# Crystals that contain rubidium: band gaps

Calculations with PBE in GPAW supplied the band gaps for the 20 crystals that contain rubidium listed here. The geometries were not optimised in these calculations but taken from an earlier relaxation with PBEsol. Mean atomic masses follow from the chemical formulas and are therefore not computed quantities.

```
crystal              mean atomic mass (u)  band gap (eV)
RbHg2 (Imma)                       162.22          0.000
RbBiTe2 (P6_3/mmc)                 137.41          1.050
RbTlTe2 (P6_3/mmc)                 136.26          0.000
RbAuIBr2 (P-1)                     113.83          0.198
Rb2Au2IBr5 (P1)                    109.13          0.305
Rb2Hf2Au2PN3 (Fmm2)                 99.49          0.731
CsRbSI3Br3 (R3m)                    96.76          0.680
RbYCdAs2 (Cmc2_1)                   87.33          0.836
Rb2LiRhBr6 (P-3m1)                  76.02          1.430
Rb5Br2Cl3 (Immm)                    69.35          4.559
CsRbY2Cd2N4 (P222)                  67.70          0.373
RbInS2 (I-42d)                      66.10          1.962
CsRbW4O12 (F-43m)                   63.65          0.000
RbYS2 (R-3m)                        59.62          2.276
Rb2CaSnBrCl5 (Amm2)                 58.69          2.533
Rb2TiBr2Cl4 (Imm2)                  57.82          1.541
Rb3TaNb2O9 (Cm)                     51.14          2.345
Rb2LiRhCl6 (P-3m1)                  49.35          1.708
Rb2Zr2O5 (P4/mmm)                   48.15          2.011
Rb2LiRhF6 (P-3m1)                   39.48          2.244
```

The table points to an inverse tendency: the mean atomic mass mostly declines as the band gap grows. One departure from the rule concerns RbBiTe2 and CsRbW4O12. Although RbBiTe2 has the larger band gap (1.050 eV, compared with 0.000 eV), its mean atomic mass of 137.41 u is higher than the 63.65 u of CsRbW4O12. The 4 crystals that contain chlorine have a mean band gap of 2.585 eV, the others one of 1.028 eV.